SevenNet-0 calculations in SevenNet 0.13.0 supply the substitution energy and distance to the site's neighbours for the 10 point defects in crystals that contain barium of this table.

| crystal | crystal structure | defect | substitution energy (eV) | mean distance to neighbours (Å) |
|---|---|---|---|---|
| BaIr2B2 | I4/mmm | O-doped, cell of 25 atoms | −2.4 | 2.4611 |
| Ba2YCu3O8 | P4/mmm | Eu-doped, cell of 28 atoms | −1.3 | 2.6051 |
| Ba2TiNbO6 | P4/mmm | F-doped, cell of 30 atoms | −0.4 | 2.3028 |
| BaSrSi4 | P2/m | Ge-doped, cell of 24 atoms | −0.1 | 2.5152 |
| BaSi2 | Pnma | N-doped, cell of 24 atoms | 0.2 | 2.0528 |
| Ba2ZrNbO6 | P4/mmm | F-doped, cell of 40 atoms | 0.6 | 2.2420 |
| BaAl2Se2S2 | Cccm | As-doped, cell of 28 atoms | 2.1 | 2.4430 |
| Ba2SrZr2SnO9 | Cmmm | Cl-doped, cell of 30 atoms | 2.9 | 2.4910 |
| BaSnO3 | cubic perovskite | K-doped, cell of 40 atoms | 3.8 | 3.0140 |
| Ba2ScTaO6 | Amm2 | P-doped, cell of 30 atoms | 5.8 | 2.4496 |

P-doped Ba2ScTaO6 has the highest substitution energy in the table (5.8 eV). The lowest belongs to O-doped BaIr2B2 (−2.4 eV). The substitution energy does not follow the distance to the site's neighbours in any clear way here. The distance to the site's neighbours hardly separates As-doped BaAl2Se2S2 from P-doped Ba2ScTaO6 (2.4430 Å against 2.4496 Å), while the substitution energy does (2.1 eV against 5.8 eV). The defects are neutral, and their energies are for atoms exchanged with the pure elements.